# Band gap and surface energy of films with (11-20) faces

Calculations with PBEsol in Quantum ESPRESSO provide the band gap and surface energy of the 6 films with (11-20) faces compiled below.

\begin{tabular}{lrrrr}
\hline
crystal & crystal structure & film & band gap (eV) & surface energy (J/m²) \\
\hline
NbSiGeC(11-20) & P3m1 & 5.5 Å & 0.0 & 1.366 \\
CrN(11-20) & P6\_3/mmc & 5.3 Å & 0.0 & 2.784 \\
SrMoSnO6(11-20) & P312 & 10.7 Å & 1.6 & 0.838 \\
CdSe(11-20) & wurtzite & 8.6 Å & 1.5 & 0.298 \\
AlInCdO4(11-20) & R3m & 5.0 Å & 1.0 & 1.089 \\
ZnGeO3(11-20) & R3c & 7.5 Å & 1.2 & 1.178 \\
\hline
\end{tabular}

CrN(11-20) has the highest surface energy in the table (2.784 J/m²), and CdSe(11-20) the lowest surface energy (0.298 J/m²). In most cases, the band gap is smaller where the surface energy is higher. The tendency does not hold for SrMoSnO6(11-20) relative to CdSe(11-20): with 0.838 J/m² against 0.298 J/m², SrMoSnO6(11-20) has the higher surface energy, but its band gap of 1.6 eV is larger than that of CdSe(11-20), 1.5 eV.